Listed here are 7 crystals of space group Cmmm together with their mean nearest-neighbour distance and density. The values come from PBEsol calculations run in Quantum ESPRESSO. The column for mean atomic mass needs no calculation, since the formula determines it.

| crystal | mean atomic mass (u) | mean nearest-neighbour distance (Å) | density (g/cm³) |
|---|---|---|---|
| Cr4CN3 | 32.8 | 2.0041 | 6.55 |
| Ba3Ti2SnO9 | 51.4 | 2.1455 | 6.52 |
| Zr3HfO8 | 48.3 | 2.0894 | 6.35 |
| Sr3Ti2SnO9 | 41.4 | 2.0971 | 5.58 |
| HfNb3S8 | 59.5 | 2.4138 | 4.86 |
| Ca3Ti2SnO9 | 31.9 | 2.0476 | 4.44 |
| Si4CN3 | 20.8 | 2.0602 | 3.84 |

On the whole, the mean atomic mass and the mean nearest-neighbour distance rise together: a higher mean atomic mass mostly goes with a larger mean nearest-neighbour distance. Compare Cr4CN3 with Si4CN3: the mean atomic mass is 32.8 u for Cr4CN3 and 20.8 u for Si4CN3, so Cr4CN3 has the higher mean atomic mass. Its mean nearest-neighbour distance, however, is smaller, 2.0041 Å against 2.0602 Å. The mean nearest-neighbour distance grows steadily as one element is replaced by the next heavier member of its group (Ca3Ti2SnO9 2.0476 Å, Sr3Ti2SnO9 2.0971 Å, Ba3Ti2SnO9 2.1455 Å).